**Formation energy, mean nearest-neighbour distance and density of crystals that contain tellurium**

This exercise uses 9 crystals that contain tellurium. Their formation energy, mean nearest-neighbour distance and density come from calculations with SevenNet-0 in SevenNet.

```
crystal     structure  formation energy (eV/atom)  mean nearest-neighbour distance (Å)  density (g/cm³)
Li2CuTeS3I         Cm                     −0.6160                               2.4192             3.66
Li2SnTe3           Cc                     −0.5933                               2.7385             4.36
SrGeTeO6         P312                     −1.8554                               2.0056             5.06
ZnCd2TeSeS     Pmn2_1                     −0.5828                               2.5742             5.15
Cd6Te3SeS2       P31m                     −0.5336                               2.6678             5.23
Sn2Te2SeS        C2/m                     −0.2480                               2.7511             5.52
YTeO             Cmce                     −2.3813                               2.5243             6.08
Sn3Te2Se        P-3m1                     −0.3621                               3.1229             6.14
HfTe2       CdI2 type                     −0.8420                               2.8965             7.88
```

Sort the crystals by mean nearest-neighbour distance. The density then mostly grows as well. So a larger mean nearest-neighbour distance tends to mean a higher density. Not every pair follows the trend. Take Li2SnTe3 and YTeO, with a mean nearest-neighbour distance of 2.7385 Å and 2.5243 Å. The density values are 4.36 g/cm³ and 6.08 g/cm³. So the density of Li2SnTe3 is lower, against the trend. The density ranges from 3.66 g/cm³ for Li2CuTeS3I to 7.88 g/cm³ for HfTe2. The calculations say nothing about whether each crystal can actually be made. Some of them exist only on paper.